# Table of volume per atom, formation energy and density for crystals of space group Imma

We ran PET-MAD-S 1.6 calculations in UPET for 9 crystals of space group Imma. The table shows the resulting volume per atom, formation energy and density. The column for mean atomic mass comes from the formula alone.

| crystal | mean atomic mass (u) | volume per atom (Å³) | formation energy (eV/atom) | density (g/cm³) |
|---|---|---|---|---|
| MgCuAg | 65.2 | 16.5 | -0.0770 | 6.55 |
| Si2GeN4 | 26.4 | 8.8 | -0.7386 | 5.00 |
| CdCuAg | 94.6 | 16.7 | 0.0618 | 9.41 |
| SrCaF4 | 33.9 | 14.9 | -4.2568 | 3.80 |
| Zr2SnN4 | 51.0 | 13.4 | -1.1425 | 6.31 |
| HfVRe | 138.5 | 16.5 | -0.4128 | 13.92 |
| ScAlGaInN4 | 39.1 | 10.3 | -0.8847 | 6.28 |
| PtMoS4 | 69.9 | 19.5 | -0.5084 | 5.94 |
| MgHgTe2 | 120.0 | 27.7 | -0.5032 | 7.19 |

A higher density mostly goes with a higher mean atomic mass here. Zr2SnN4 and PtMoS4 go against this tendency. Zr2SnN4 has the higher density (6.31 g/cm³ against 5.94 g/cm³), but its mean atomic mass is lower (51.0 u against 69.9 u). PtMoS4 is less dense than Zr2SnN4 despite its heavier atoms. This comes down to volume per atom. It is 19.5 Å³ for PtMoS4 and 13.4 Å³ for Zr2SnN4. Mass over volume per atom gives density, so nothing else is needed to explain it. The density ranges from 3.80 g/cm³ for SrCaF4 to 13.92 g/cm³ for HfVRe.